### Volume per atom and elastic constant C44 of crystals of four elements

Volume per atom and elastic constant C44, calculated with PBEsol in VASP 6.6.1, for 12 crystals of four elements. Values are below.

```
crystal	volume per atom (Å³)	C44 (GPa)
ZrSnPb2O6 (P4/mmm)	13.9	71
Al2GaIn2Sb5 (R3m)	31.3	22
Ga2SbAsN2 (P3m1)	17.1	44
MgCdSn2O6 (R3)	12.1	49
BaSrHf2O6 (P4/mmm)	14.0	87
GaCu2BS4 (I-42m)	15.9	62
RbSn2AsBr2 (P-6m2)	31.2	20
Hf2CoAuSn2 (R3m)	19.9	73
Na3Ag3I2O2 (P-4m2)	19.3	16
Al2Ga3InN6 (R3)	11.7	86
Ga4SbAs2P (P3m1)	23.4	32
Ba2HfSe2S2 (I4/mmm)	27.8	19
```

Crystals with a larger volume per atom mostly have a lower elastic constant C44. Not without exceptions. Compare Al2GaIn2Sb5 and Na3Ag3I2O2. Al2GaIn2Sb5 has the larger volume per atom, 31.3 Å³ against 19.3 Å³. But its elastic constant C44 is higher, 22 GPa against 16 GPa. Hf2CoAuSn2 and MgCdSn2O6 are another exception. Hf2CoAuSn2 has the larger volume per atom (19.9 Å³ against 12.1 Å³), but its elastic constant C44 is higher (73 GPa against 49 GPa). Elastic constant C44 runs from 16 GPa for Na3Ag3I2O2 up to 87 GPa for BaSrHf2O6.